Below are 16 crystals that contain zinc with their elastic constant C44, density, longitudinal speed of sound and volume per atom. Every value comes from a rigid-ion Morse calculation in LAMMPS 22 Jul 2025.

| crystal | structure | C44 (GPa) | density (g/cm³) | longitudinal speed of sound (km/s) | volume per atom (Å³) |
|---|---|---|---|---|---|
| MgZnSi2O6 | R3 | 63.71 | 4.38 | 8.25 | 9.162 |
| Zn5CoO6 | P3m1 | 42.53 | 5.71 | 5.85 | 11.683 |
| Sc2ZnO4 | spinel | 85.57 | 4.39 | 7.82 | 11.845 |
| ZnAl2O4 | spinel | 128.21 | 4.67 | 8.59 | 9.323 |
| ZnSiO3 | R3c | 50.44 | 5.31 | 7.38 | 8.852 |
| ZnSnO3 | R32 | 74.49 | 6.92 | 6.14 | 11.144 |
| CaZn2O3 | I4/mmm | 20.28 | 5.52 | 6.09 | 10.971 |
| Mg2Zn2GeSn3O12 | R3 | 47.40 | 6.07 | 6.39 | 10.951 |
| Ca3ZnO4 | Pm-3m | 52.58 | 4.04 | 7.36 | 12.810 |
| CaZn5O6 | P31m | 36.79 | 5.12 | 5.83 | 12.522 |
| Zn4SiSnO8 | F-43m | 81.91 | 6.07 | 6.06 | 10.473 |
| Mg3ZnO4 | Pm-3m | 109.42 | 4.46 | 8.35 | 9.409 |
| MgZn3Si2Sn2O12 | R3 | 41.69 | 5.76 | 6.55 | 10.178 |
| Mg4ZnO5 | R-3m | 99.94 | 4.27 | 8.52 | 9.431 |
| Mg2Zn3O5 | R3m | 29.93 | 4.56 | 6.36 | 11.833 |
| Mg3ZnO4 | P4/mmm | 109.28 | 4.46 | 8.35 | 9.410 |

The elastic constant C44 ranges from 20.28 GPa for CaZn2O3 to 128.21 GPa for ZnAl2O4. Crystals with a higher elastic constant C44 mostly have a higher longitudinal speed of sound as well.

The tendency does not hold for Zn4SiSnO8 and MgZn3Si2Sn2O12. The elastic constant C44 of Zn4SiSnO8 is higher (81.91 GPa against 41.69 GPa), but its longitudinal speed of sound is lower (6.06 km/s against 6.55 km/s). Another exception: Zn5CoO6 has a higher elastic constant C44 than Mg2Zn3O5 (42.53 GPa against 29.93 GPa), yet its longitudinal speed of sound is lower, 5.85 km/s compared with 6.36 km/s. Averaged over the 3 crystals that contain calcium, the elastic constant C44 is 36.55 GPa. For the remaining crystals it is 74.19 GPa.